For 13 crystals of three elements we calculated effective electron mass and effective hole mass with SCAN, using GPAW 26.7.0, and collected the results in the table. The crystal structures had been relaxed with PBEsol before these calculations. The mean atomic mass is not a result of the calculations. It follows directly from the formula.

```json
[
  {"crystal": "Y2Si2O7", "structure": "C2/m", "mean atomic mass (u)": 31.45, "electron mass (mₑ)": 0.54, "hole mass (mₑ)": 2.57},
  {"crystal": "ScGaN2", "structure": "P3m1", "mean atomic mass (u)": 35.67, "electron mass (mₑ)": 0.22, "hole mass (mₑ)": 2.50},
  {"crystal": "Si3GeO8", "structure": "C2", "mean atomic mass (u)": 23.74, "electron mass (mₑ)": 0.58, "hole mass (mₑ)": 2.38},
  {"crystal": "SnSiO4", "structure": "P2_1/c", "mean atomic mass (u)": 35.13, "electron mass (mₑ)": 0.31, "hole mass (mₑ)": 1.47},
  {"crystal": "SiGeO4", "structure": "P2_1/c", "mean atomic mass (u)": 27.45, "electron mass (mₑ)": 0.37, "hole mass (mₑ)": 1.30},
  {"crystal": "Ba4Se3O", "structure": "Pm-3m", "mean atomic mass (u)": 100.28, "electron mass (mₑ)": 0.40, "hole mass (mₑ)": 1.26},
  {"crystal": "Cu4ICl3", "structure": "P-43m", "mean atomic mass (u)": 60.93, "electron mass (mₑ)": 0.25, "hole mass (mₑ)": 0.79},
  {"crystal": "ScInN2", "structure": "Pm", "mean atomic mass (u)": 46.95, "electron mass (mₑ)": 0.38, "hole mass (mₑ)": 0.62},
  {"crystal": "MgAl2C2", "structure": "P-3m1", "mean atomic mass (u)": 20.46, "electron mass (mₑ)": 0.36, "hole mass (mₑ)": 0.60},
  {"crystal": "Zn3BeS4", "structure": "P3m1", "mean atomic mass (u)": 41.67, "electron mass (mₑ)": 0.24, "hole mass (mₑ)": 0.53},
  {"crystal": "Ga2HgS4", "structure": "I-4", "mean atomic mass (u)": 66.90, "electron mass (mₑ)": 0.21, "hole mass (mₑ)": 0.41},
  {"crystal": "Zn3CdO4", "structure": "P-43m", "mean atomic mass (u)": 46.57, "electron mass (mₑ)": 0.12, "hole mass (mₑ)": 0.37},
  {"crystal": "Al2SbAs", "structure": "P-4m2", "mean atomic mass (u)": 62.66, "electron mass (mₑ)": 0.17, "hole mass (mₑ)": 0.21}
]
```

There is a tendency for the effective hole mass to be larger in crystals whose effective electron mass is larger. Compare ScInN2 with ScGaN2. With 0.38 mₑ, ScInN2 has a larger effective electron mass than ScGaN2 (0.22 mₑ), and still its effective hole mass of 0.62 mₑ is smaller than that of ScGaN2, which is 2.50 mₑ.

A mean effective hole mass of 1.93 mₑ holds for the 4 crystals that contain silicon, compared with 0.81 mₑ for the others. For the effective hole mass, the two ends of the table are Al2SbAs at 0.21 mₑ and Y2Si2O7 at 2.57 mₑ.